# Point defects in crystals that contain hafnium: defect formation energy and gap between filled and empty levels

Here 8 point defects in crystals that contain hafnium appear with their defect formation energy and gap between filled and empty levels, each computed with PBE using Quantum ESPRESSO 7.5.

```
crystal    crystal structure                                             defect  defect formation energy (eV)  gap between filled and empty levels (eV)
ZrHf3O8                P-4m2         Hf vacancy (site 1 of 2), cell of 47 atoms                        16.105                                     0.246
HfPdSi                  Pnma                       Hf vacancy, cell of 23 atoms                         3.797                                     0.000
BaSrHf2O6             P4/mmm                  Li interstitial, cell of 31 atoms                         2.519                                     0.000
ZrHfSi2O8              I-4m2  Zr-on-Si antisite (site 2 of 2), cell of 36 atoms                         1.305                                     4.673
ZrHfO4                  Pmmn                Zr-on-Hf antisite, cell of 48 atoms                         0.287                                     4.218
ZrHf2N4                   Pm  Zr-on-Hf antisite (site 4 of 4), cell of 28 atoms                         0.177                                     2.298
HfGeO4                  Cmmm                  Li interstitial, cell of 25 atoms                        −0.536                                     0.000
HfTi3O8                   P2                  Li interstitial, cell of 25 atoms                        −0.619                                     0.000
```

The defect formation energy and the gap between filled and empty levels show no clear relation in this table.

Each defect is neutral, and its energy counts the exchanged atoms against the pure elements.